For this part of the work we calculated the lattice parameter a and Fermi velocity of 9 crystals of the Cu3Au type that contain tungsten, using PBEsol as implemented in GPAW 26.7.0, and the results are collected in the table below. We list the mean atomic mass only for reference, since it follows from the chemical formula and not from the calculations.

| crystal | a (Å) | mean Fermi velocity (×10⁵ m/s) | mean atomic mass (u) |
|---|---|---|---|
| Ir3W | 3.855 | 4.740 | 190.1 |
| PtW3 | 3.949 | 6.305 | 186.7 |
| AgW3 | 3.969 | 6.298 | 164.8 |
| RuW3 | 3.935 | 5.907 | 163.1 |
| CuW3 | 3.884 | 6.282 | 153.8 |
| NiW3 | 3.862 | 5.424 | 152.6 |
| Ag3W | 4.042 | 1.742 | 126.9 |
| Co3W | 3.557 | 2.306 | 90.2 |
| Fe3W | 3.582 | 3.037 | 87.8 |

Of all the entries, PtW3 shows the highest Fermi velocity, namely 6.305 ×10⁵ m/s, and Ag3W the lowest, namely 1.742 ×10⁵ m/s. In most cases, the crystals whose Fermi velocity is higher are also those whose mean atomic mass is higher. This tendency does not hold everywhere. CuW3 has a higher Fermi velocity than Ir3W (6.282 ×10⁵ m/s against 4.740 ×10⁵ m/s), yet its mean atomic mass of 153.8 u is lower than the 190.1 u of Ir3W.